The table below lists mean nearest-neighbour distance, density of states near the Fermi level and work function for 13 films that contain hafnium, all calculated with PBEsol in GPAW 26.7.0.

```
crystal            crystal structure                    film  mean nearest-neighbour distance (Å)  DOS within 0.2 eV of the Fermi level (states/eV per atom)  work function (eV)
Zr2Hf3W5C5(11-20)                  –  8 Å, Zr at the surface                               2.1005                                                      0.697                3.38
HfTaC2(110)                   P4/mmm                   6.8 Å                               2.2073                                                      0.265                3.45
HfTa2C3(001)                    Cmcm                   9.0 Å                               2.1592                                                      0.216                3.51
Hf2TiC3(10-10)                 P-3m1                  11.1 Å                               2.1469                                                      0.449                3.63
ZrHfC2(11-20)                   R-3m                   8.2 Å                               2.2410                                                      0.402                3.69
HfTi2Nb3C6(100)                 C2/m                  13.3 Å                               2.1498                                                      0.362                3.89
HfC(001)                   rock salt                   6.9 Å                               2.2633                                                      0.171                3.94
NaHfGa8(010)                    C2/m                   6.7 Å                               2.6801                                                      0.472                4.03
HfTi2(11-20)                   P-6m2                   9.3 Å                               2.7378                                                      1.556                4.36
HfRu(110)                  CsCl type                   6.8 Å                               2.7258                                                      0.644                4.49
HfTiRu2(110)                       –  9 Å, Ti at the surface                               2.6191                                                      0.731                4.56
HfSi2(100)                      Cmcm                   7.3 Å                               2.5061                                                      0.654                4.64
HfTaIr6(111)                       –  9 Å, Ta at the surface                               2.6660                                                      1.040                5.20
```

The mean nearest-neighbour distance and the work function mostly rise together in this table. Against the trend, NaHfGa8(010) combines a larger mean nearest-neighbour distance than HfSi2(100) (2.6801 Å versus 2.5061 Å) with a smaller work function (4.03 eV versus 4.64 eV). Of the crystals listed, HfTaIr6(111) has the largest work function, 5.20 eV, and Zr2Hf3W5C5(11-20) the smallest, 3.38 eV.